GPAW calculations at the rSCAN level supplied the minimum direct gaps of the 16 crystals that contain selenium collected here. All geometries had first been relaxed with r2SCAN+D3(BJ), a different method from the one used here. Unlike the other columns, the mean atomic mass comes straight from the formula rather than from the calculations.

```
crystal        structure  mean atomic mass (u)  minimum direct gap (eV)
GaSe                 R3m                  74.3                     1.44
HfSnSe2S2          P-3m1                  86.5                     1.38
CdSe            wurtzite                  95.7                     1.08
Ga8Te3Se3S2           Pm                  77.6                     1.06
CdSe         zinc blende                  95.7                     1.01
CdSe            P6_3/mmc                  95.7                     0.92
ZrHfSe4             P2/c                  97.6                     0.87
Ga3In5Se8           P3m1                  88.4                     0.86
InSe            P6_3/mmc                  96.9                     0.83
Ga3SbTe4Se2           Pm                  99.9                     0.82
PtSeS               P3m1                 102.0                     0.73
Bi2Se3              R-3m                 131.0                     0.59
CdSe           NiAs type                  95.7                     0.58
Ga2TeSe            P-6m2                  86.5                     0.47
Bi3SbTe4Se2           Pm                 141.7                     0.42
In2TeSe            P-6m2                 109.1                     0.36
```

Crystals with a larger minimum direct gap tend to have a lower mean atomic mass. The rule does not hold for every pair. ZrHfSe4 has a larger minimum direct gap than Ga2TeSe (0.87 eV against 0.47 eV), yet a higher mean atomic mass (97.6 u against 86.5 u). With minimum direct gaps of 0.59 eV and 0.58 eV, Bi2Se3 and CdSe (NiAs type) are almost level in minimum direct gap, but not in mean atomic mass, where they reach 131.0 u and 95.7 u. Across the table, minimum direct gaps run from 0.36 eV for In2TeSe to 1.44 eV for GaSe.